# Crystals of space group C2/m: volumes per atom

For 11 crystals of space group C2/m we calculated the volumes per atom with PBE in Quantum ESPRESSO. The values are set out in the following table. Mean atomic mass is included for reference. It is set by the formula and is not a calculated quantity.

| crystal | mean atomic mass (u) | volume per atom (Å³) |
|---|---|---|
| Bi4SbBrO4 | 110 | 20.87 |
| Bi4AsBrO4 | 105 | 20.13 |
| Bi4PBrO4 | 101 | 19.94 |
| MoPb2O5 | 74 | 18.58 |
| Sr2HfPbO6 | 66 | 14.55 |
| Ca4AsPI2 | 65 | 30.72 |
| Hf3TiO8 | 59 | 12.19 |
| Zr2CN | 52 | 12.64 |
| V2Cd2O7 | 40 | 14.61 |
| K4LiInF8 | 31 | 17.57 |
| Li3V2SbO6 | 28 | 10.48 |

There is a general tendency for the mean atomic mass to be higher where the volume per atom is larger. Compare Ca4AsPI2 with Bi4PBrO4: volume per atom 30.72 Å³ against 19.94 Å³, mean atomic mass 65 u against 101 u. Here the larger volume per atom comes with a lower mean atomic mass, contrary to the tendency. K4LiInF8 and Hf3TiO8 are a further exception: K4LiInF8 has the larger volume per atom (17.57 Å³ against 12.19 Å³), yet its mean atomic mass, at 31 u, is lower than that of Hf3TiO8 at 59 u. The series Bi4PBrO4 19.94 Å³, Bi4AsBrO4 20.13 Å³, Bi4SbBrO4 20.87 Å³ moves one element down its group, and the volume per atom rises throughout.

PBE typically overestimates volumes slightly, which leaves densities slightly underestimated.